The table lists the work function and density of states near the Fermi level of 14 films with (001) faces, calculated with r2SCAN+rVV10 in VASP 6.6.1. All structures were first relaxed with PBE.

| crystal | crystal structure | film | work function (eV) | DOS within 0.2 eV of the Fermi level (states/eV per atom) |
|---|---|---|---|---|
| AlPt(001) | P2_13 | 9.8 Å | 4.60 | 0.280 |
| Al2Cu(001) | C2/m | 13.5 Å | 4.19 | 0.298 |
| Zr2HfCN2(001) | Immm | 4.9 Å | 2.60 | 0.376 |
| NiSi(001) | Pnma | 11.3 Å | 4.59 | 0.380 |
| PdSbS(001) | P2_13 | 9.4 Å | 4.94 | 0.424 |
| TiAl2(001) | I4_1/amd | 12.2 Å | 4.40 | 0.454 |
| Ta3Si4Ge2(001) | C2 | 20.0 Å | 4.42 | 0.533 |
| CaAg(001) | Cmcm | 9.4 Å | 3.22 | 0.540 |
| LaNiSi2(001) | Cmcm | 8.2 Å | 3.91 | 0.551 |
| MgPb(001) | C2/m | 5.4 Å | 4.05 | 0.553 |
| CoWP(001) | Pnma | 13.5 Å | 4.45 | 0.626 |
| Fe(001) | bcc | 9.9 Å | 3.81 | 0.646 |
| Nb(001) | – | 12 Å, Nb at the surface | 3.62 | 1.206 |
| VPt2(001) | Immm | 4.2 Å | 5.59 | 1.656 |

Of all entries, VPt2(001) has the largest work function and Zr2HfCN2(001) the smallest: 5.59 eV and 2.60 eV. In this table, density of states near the Fermi level and work function show no clear relation.